Point defects in crystals that contain titanium, maximum gap near the Fermi level, defect formation energy and maximum shift of a host atom from calculation

The table lists the maximum gap near the Fermi level, defect formation energy and maximum shift of a host atom of 13 point defects in crystals that contain titanium, calculated with PBEsol in the unnamed code.

```
crystal    crystal structure                                                                   defect  max. gap near the Fermi level (eV)  defect formation energy (eV)  max. shift of a host atom (Å)
BaSrTi2O6               Pmm2                                             Ti vacancy, cell of 29 atoms                                 1.7                        15.015                          0.212
HfTiO4                  P2_1                                             Ti vacancy, cell of 23 atoms                                 2.5                        14.749                          0.355
PbTiO3                  P4mm                                      Pb-on-Ti antisite, cell of 30 atoms                                 1.7                         7.717                          0.258
TiCdCu2S4              I-42m                                             Ti vacancy, cell of 31 atoms                                 0.3                         6.156                          0.215
TiO2                    Imma  O interstitial, +3% biaxial strain in the (100) plane, cell of 31 atoms                                 2.4                         5.641                          0.697
Ti2SiGeO8                 C2                                O vacancy (site 2 of 4), cell of 23 atoms                                 2.7                         5.499                          0.568
TiZnO3                   R-3                                         O interstitial, cell of 41 atoms                                 2.8                         1.681                          0.622
BaTiO3                  P4mm                                         O interstitial, cell of 31 atoms                                 1.8                         1.649                          0.734
K2TiF6                 P-3m1                                         F interstitial, cell of 28 atoms                                 3.8                         0.912                          0.671
TiSi2O6                 C222                                      Si-on-Ti antisite, cell of 36 atoms                                 4.1                         0.808                          0.243
TiS3                       –                         S vacancy (3-fold site), sheet, cell of 31 atoms                                 0.2                         0.480                          0.992
Ti2SnO6                   C2                                         H interstitial, cell of 37 atoms                                 2.3                         0.441                          1.001
Ti3VO8                    Cm                                         V interstitial, cell of 37 atoms                                 1.9                        −0.237                          0.388
```

No correlation between maximum gap near the Fermi level and defect formation energy can be identified from these values. The largest maximum gap near the Fermi level is found for the Si-on-Ti antisite in TiSi2O6, the smallest maximum gap near the Fermi level for the S vacancy in TiS3.

Defects are treated in the neutral charge state. Formation energies are given relative to the pure elements as reservoirs.